Formation energy, density and mean nearest-neighbour distance in a set of crystals that contain titanium

The following table gives calculated values for the formation energy, density and mean nearest-neighbour distance of 10 crystals that contain titanium. All values come from PBEsol calculations performed in VASP.

| crystal | formation energy (eV/atom) | density (g/cm³) | mean nearest-neighbour distance (Å) |
|---|---|---|---|
| Cs2HfTiBr6 (P-3m1) | -1.5127 | 5.270 | 2.8820 |
| NaLaTi2Se6 (P4/mmm) | -1.1546 | 5.061 | 2.6527 |
| HfTi2NbSi8 (Amm2) | -0.6245 | 5.617 | 2.5094 |
| Ti3NbCo8 (P-4m2) | -0.3114 | 8.300 | 2.4435 |
| TiNbPb2O6 (P4mm) | -2.2639 | 8.557 | 2.1389 |
| TiSiCN (P4/mmm) | -0.4481 | 4.597 | 2.0719 |
| SrCaTiMnO6 (Pmmm) | -2.8176 | 4.912 | 2.0434 |
| Hf2TiSnO8 (Cm) | -3.0166 | 6.828 | 1.9969 |
| HfTiO4 (P-4m2) | -3.3011 | 7.846 | 1.9773 |
| Ti3SiO8 (Cmmm) | -3.0240 | 4.272 | 1.8577 |

As a rule, those crystals whose mean nearest-neighbour distance is larger also have a formation energy that is higher. Not every pair follows the trend. Cs2HfTiBr6, whose mean nearest-neighbour distance is larger than that of Ti3NbCo8 (2.8820 Å versus 2.4435 Å), has a formation energy of -1.5127 eV/atom, which is lower than the -0.3114 eV/atom found for Ti3NbCo8.

Not every crystal considered here is necessarily one that can be made, because calculations of this kind do not show this, and some exist only on paper.